Below are 10 crystals that contain oxygen with their band gaps. The values were calculated with G0W0@HSE06, using VASP 6.6.1. Before these calculations, the structures were relaxed with PBEsol, a different method. The mean atomic masses are taken from the formulas and were not calculated.

```
crystal,mean atomic mass (u),band gap (eV)
Hf2N2O (I4/mmm),80.2,3.37
Ba3ZrTi2O9 (P-3m1),49.5,4.03
ScTaO4 (Cmmm),48.3,4.57
ZrWMoO8 (Cm),45.4,5.04
Sc2TaNbO8 (Immm),41.0,4.22
MgZnGeO4 (Imma),32.3,4.97
ScCrO3 (R3c),29.0,5.25
MgAlGaO4 (Imma),26.4,6.89
SiO2 (P4_12_12),20.0,9.27
Li4GeO4 (Cmcm),18.3,7.68
```

The band gap ranges from 3.37 eV for Hf2N2O to 9.27 eV for SiO2. In most cases, the crystal with the larger band gap has the lower mean atomic mass. An exception is ScTaO4: its band gap is larger than that of Sc2TaNbO8 (4.57 eV against 4.22 eV), yet its mean atomic mass is higher (48.3 u against 41.0 u).